UPET 0.3.1 was used with PET-OMat-S to calculate the distance to the site's neighbours and change in volume per atom of 7 phosphorus-doped crystals that contain oxygen. The table gives the results.

```
crystal  crystal structure                     defect  mean distance to neighbours (Å)  change in volume (%)
SiO2                  C2/c  P-doped, cell of 24 atoms                           2.1987                  10.8
Zr3HfO8               Pmm2  P-doped, cell of 24 atoms                           2.4479                   7.7
YVO4                I4_1/a  P-doped, cell of 24 atoms                           2.2278                   5.3
CrBO3                 R-3c  P-doped, cell of 40 atoms                           1.8342                   3.7
SrZrO3                Pnma  P-doped, cell of 40 atoms                           2.4650                   3.3
Y2O3                 P-3m1  P-doped, cell of 45 atoms                           2.7180                   3.2
ZrO2              I4_1/amd  P-doped, cell of 30 atoms                           2.5186                   2.8
```

In most pairs of crystals, the one with the larger distance to the site's neighbours has the smaller change in volume per atom. P-doped Zr3HfO8 is an exception. Its distance to the site's neighbours is larger than that of P-doped CrBO3, 2.4479 Å against 1.8342 Å. Yet its change in volume per atom is larger, 7.7 % against 3.7 %. With 2.1987 Å and 2.2278 Å, the distance to the site's neighbours of P-doped SiO2 and P-doped YVO4 is nearly the same. The change in volume per atom of P-doped SiO2 is 10.8 %, that of P-doped YVO4 is 5.3 %.